# Computed Grüneisen parameter and phonon-limited electron mobility at 300 K for crystals that contain arsenic

This entry gives the calculated Grüneisen parameter and phonon-limited electron mobility at 300 K for 7 crystals that contain arsenic, obtained with PBEsol in Quantum ESPRESSO 7.5. For the mobility, the bands were fitted to HSE06 in VASP, and the electron–phonon couplings come from a GGA in Quantum ESPRESSO.

```
crystal,Grüneisen parameter at 300 K,electron mobility at 300 K (cm²/(V s))
B2SbAs (R3m),0.880,681.6
BAs (zinc blende),0.797,1351.2
GaAs (zinc blende),0.751,9076.9
AlBAs2 (R3m),0.751,385.3
GaAlAs2 (R3m),0.679,3819.8
AlAs (zinc blende),0.536,458.6
Al2SbAs (P-4m2),0.533,1448.5
```

The Grüneisen parameter and the phonon-limited electron mobility at 300 K show no clear relation in this table. The phonon-limited electron mobility at 300 K ranges from 385.3 cm²/(V s) for AlBAs2 to 9076.9 cm²/(V s) for GaAs. The phonon-limited electron mobility at 300 K neither rises nor falls all the way along BAs 1351.2 cm²/(V s), AlAs 458.6 cm²/(V s), GaAs 9076.9 cm²/(V s), where a single element descends its group.